### Computed maximum shift of a host atom, defect formation energy and outward shift of the neighbours across point defects in crystals that contain aluminium

Calculated maximum shift of a host atom, defect formation energy and outward shift of the neighbours are given for 13 point defects in crystals that contain aluminium, using PET-OMat-S as implemented in UPET.

```
crystal	crystal structure	defect	max. shift of a host atom (Å)	defect formation energy (eV)	mean outward shift of neighbours (Å)
LaAlH6	R-3m	La vacancy, cell of 63 atoms	0.194	8.6	0.1
Al4As3P	R3m	Al vacancy (site 1 of 4), cell of 31 atoms	0.417	4.6	0.0
AlIn2AsP2	P3m1	In vacancy (next to 1 As and 3 P), cell of 23 atoms	0.368	3.6	-0.2
AlGa3P4	Amm2	P vacancy (next to 4 Ga), cell of 31 atoms	0.170	3.1	-0.1
Al2Ga5As7	R3m	Ga vacancy (site 4 of 5), cell of 41 atoms	0.211	3.1	-0.2
Al3GaSb2As2	Amm2	As-on-Al antisite (site 2 of 2), cell of 32 atoms	0.148	1.5	0.1
AlB2Sb2As	P3m1	Sb-on-As antisite, cell of 24 atoms	0.143	1.4	0.1
CrAlMoC	P6_3mc	Al-on-Mo antisite, cell of 32 atoms	0.034	0.8	0.0
Al4CuRh	I422	Al-on-Cu antisite, cell of 24 atoms	0.162	0.5	0.1
AlAg	WC type	Ag vacancy, cell of 35 atoms	0.096	0.4	-0.1
GaAl3As4	R3m	Ga-on-Al antisite (site 1 of 3), −2% biaxial strain in the (0001) plane, cell of 32 atoms	0.010	0.3	0.0
Al2NiAgRu	I4mm	Al-on-Ru antisite, cell of 25 atoms	0.144	-0.1	0.1
AlSnHN2	P-6m2	Al-on-Sn antisite, cell of 30 atoms	0.112	-1.0	-0.1
```

Among all entries, the Al vacancy in Al4As3P has the largest maximum shift of a host atom at 0.417 Å, while the Ga-on-Al antisite in GaAl3As4 has the smallest at 0.010 Å. In general, defect formation energy and maximum shift of a host atom rise together in this set. An exception is the Al-on-Mo antisite in CrAlMoC, whose defect formation energy of 0.8 eV exceeds that of the Al-on-Ru antisite in Al2NiAgRu (−0.1 eV), yet whose maximum shift of a host atom (0.034 Å) is smaller than that of the Al-on-Ru antisite in Al2NiAgRu (0.144 Å). Crystals that contain phosphorus (3 in total) have a mean maximum shift of a host atom of 0.318 Å, against 0.125 Å for the others.